The following table gives the density and Young's modulus of 7 crystals that contain titanium, as calculated in MACE with MACE-MPA-0.

```json
[
  {"crystal": "Na4TiSnO6 (C2)", "density (g/cm³)": 4.071, "Young's modulus (GPa)": 130.81},
  {"crystal": "ScTi3O4 (Cmmm)", "density (g/cm³)": 5.077, "Young's modulus (GPa)": 179.86},
  {"crystal": "TiNbNO3 (P2_1)", "density (g/cm³)": 5.263, "Young's modulus (GPa)": 190.47},
  {"crystal": "Sr2HfTiO6 (Amm2)", "density (g/cm³)": 6.149, "Young's modulus (GPa)": 197.45},
  {"crystal": "HfTi2NbN4 (P4/mmm)", "density (g/cm³)": 8.307, "Young's modulus (GPa)": 322.75},
  {"crystal": "HfTi2C3 (P-3m1)", "density (g/cm³)": 7.784, "Young's modulus (GPa)": 455.43},
  {"crystal": "Ti4CN3 (Pmmm)", "density (g/cm³)": 5.287, "Young's modulus (GPa)": 469.27}
]
```

In most cases, a higher Young's modulus goes together with a higher density. Compare Ti4CN3 and HfTi2NbN4: the Young's modulus is higher for Ti4CN3 (469.27 GPa as opposed to 322.75 GPa), yet the density of Ti4CN3 is lower, at 5.287 g/cm³ against 8.307 g/cm³.